Calculated values of gap between filled and empty levels and maximum atomic spin moment for 10 point defects in crystals that contain niobium are collected in the table. All calculations used r2SCAN and were run in the unnamed plane-wave code. Geometries come from a separate, earlier relaxation with PBEsol.

```
crystal     crystal structure                      defect  gap between filled and empty levels (eV)  max. spin moment of an atom (μB)
Ba2LaNbO6                C2/m  Sr-doped, cell of 40 atoms                                     0.000                              0.08
Ba2ScNbO6               Fm-3m  Sr-doped, cell of 40 atoms                                     0.000                              0.18
NaLiNb2O6                  R3  Cl-doped, cell of 40 atoms                                     0.871                              0.21
Y2TaNbO8                   P1   P-doped, cell of 24 atoms                                     0.826                              0.23
Cs2NbCuSe4               Fddd                      25% Zn                                     0.275                              0.31
NbAlO4                   Pnc2  Zn-doped, cell of 24 atoms                                     0.326                              0.35
Ta3NbO10                 Amm2  As-doped, cell of 28 atoms                                     1.342                              0.39
YNbO4                    P2/c                     6.25% N                                     1.327                              0.51
NbVO5                      Cc                     3.33% N                                     1.323                              0.56
Lu2NbVO8                  I-4  Eu-doped, cell of 24 atoms                                     0.888                              5.94
```

Crystals with a larger maximum atomic spin moment tend to have a larger gap between filled and empty levels as well. Eu-doped Lu2NbVO8 is an exception: its maximum atomic spin moment is larger than that of As-doped Ta3NbO10 (5.94 μB against 0.39 μB), yet its gap between filled and empty levels is smaller (0.888 eV against 1.342 eV).